Here are electron affinity and band gap of 7 films with (110) faces. Every number comes from a WC calculation in GPAW 26.7.0. All calculations use structures relaxed previously with r2SCAN.

```
crystal       crystal structure             film  electron affinity (eV)  band gap (eV)
BeS(110)            zinc blende           10.3 Å                   1.988          4.484
Si(110)                    Ia-3  4.7 Å, H-capped                   3.001          2.045
GaCuS2(110)               I-42d            7.5 Å                   3.916          1.462
TiO2(110)              I4_1/amd            6.7 Å                   4.337          2.200
BeSiAs2(110)              I-42d            3.8 Å                   4.356          1.280
ZnSnAs2(110)              I-42d           10.3 Å                   4.567          0.299
TiSnS4(110)                Imma            7.5 Å                   5.551          0.621
```

Sorting by band gap roughly reverses the order by electron affinity, with a larger band gap usually meaning a smaller electron affinity. Compare TiO2(110) with Si(110): band gap 2.200 eV against 2.045 eV, so TiO2(110) has the larger band gap. Its electron affinity, 4.337 eV, is still larger than the 3.001 eV of Si(110). The band gap of BeS(110) is the largest in the set (4.484 eV), and that of ZnSnAs2(110) is the smallest (0.299 eV).